The table below lists 11 point defects in crystals that contain oxygen with their maximum shift of a host atom, gap between filled and empty levels, outward shift of the neighbours and defect formation energy. All values were calculated with PBE in VASP.

| crystal | crystal structure | defect | max. shift of a host atom (Å) | gap between filled and empty levels (eV) | mean outward shift of neighbours (Å) | defect formation energy (eV) |
|---|---|---|---|---|---|---|
| CdO | zinc blende | Cd vacancy, cell of 31 atoms | 0.27 | 0.000 | 0.27 | 2.8 |
| AlGaO3 | R32 | Ga vacancy, cell of 39 atoms | 0.37 | 0.000 | 0.15 | 8.3 |
| Zr3HfO8 | I-42m | Zr vacancy (site 2 of 2), cell of 23 atoms | 0.19 | 0.000 | 0.13 | 15.9 |
| HfSi2SnO8 | I-4m2 | Sn vacancy, cell of 47 atoms | 0.20 | 0.000 | 0.13 | 11.7 |
| Li6BrClO2 | P4/mmm | Li vacancy (2-fold site), cell of 29 atoms | 0.13 | 0.000 | 0.12 | 3.7 |
| CeO2 | fluorite | Ce vacancy, cell of 23 atoms | 0.12 | 0.000 | 0.12 | 16.5 |
| GaInO3 | R32 | In-on-Ga antisite, cell of 40 atoms | 0.16 | 1.432 | 0.11 | 0.7 |
| MgZn3O4 | Pmm2 | Zn-on-Mg antisite, cell of 32 atoms | 0.02 | 1.044 | 0.02 | 2.4 |
| Mg5ZnO6 | C2/m | O vacancy (next to 6 Mg), cell of 23 atoms | 0.02 | 1.418 | 0.01 | 6.7 |
| Cu5Ag3O4 | P2/m | Cu vacancy (8-fold site), cell of 23 atoms | 0.09 | 0.000 | 0.01 | 0.8 |
| Mg3Zn5O8 | Pm | Mg-on-Zn antisite (site 2 of 5), cell of 32 atoms | 0.03 | 1.693 | −0.02 | −2.5 |

Among these crystals, the Cd vacancy in CdO has the largest outward shift of the neighbours (0.27 Å) and the Mg-on-Zn antisite in Mg3Zn5O8 the smallest (−0.02 Å). If you compare pairs of crystals, the one with the larger outward shift of the neighbours mostly also has the larger maximum shift of a host atom. An example that breaks the pattern: the Ce vacancy in CeO2 (outward shift of the neighbours 0.12 Å, maximum shift of a host atom 0.12 Å) and the In-on-Ga antisite in GaInO3 (outward shift of the neighbours 0.11 Å, maximum shift of a host atom 0.16 Å). Although the outward shift of the neighbours of the Ce vacancy in CeO2 is larger, its maximum shift of a host atom is smaller. The defect energies are for neutral defects, with atoms exchanged with the pure elements.